## A comparison of formation energy and net spin moment per atom across crystals of space group P6/mmm that contain tin

Calculations with PBE in VASP provide the formation energy and net spin moment per atom of 8 crystals of space group P6/mmm that contain tin, which are set out in the table below. The mean atomic mass requires no calculation, since it is fixed by the chemical formula alone.

```
crystal	formation energy (eV/atom)	net moment per atom (μB)	mean atomic mass (u)
LaNi6Sn6	-0.260	0.00	93
TaV6Sn6	-0.041	0.00	92
YMn6Si2Ge2Sn2	-0.255	0.91	66
LuCo6Sn6	-0.145	0.00	95
HfMn6Ge2Sn4	-0.175	0.96	87
SrFe2Sn9	-0.002	0.36	106
HfMn6Sn6	-0.051	1.01	94
ZrFe6Sn6	-0.074	0.00	88
```

For the 3 crystals that contain manganese, the net spin moment per atom averages 0.96 μB, whereas for the remaining crystals it averages 0.07 μB. For the crystals considered here, knowing the net spin moment per atom says little about the mean atomic mass, as no consistent relation between them can be seen.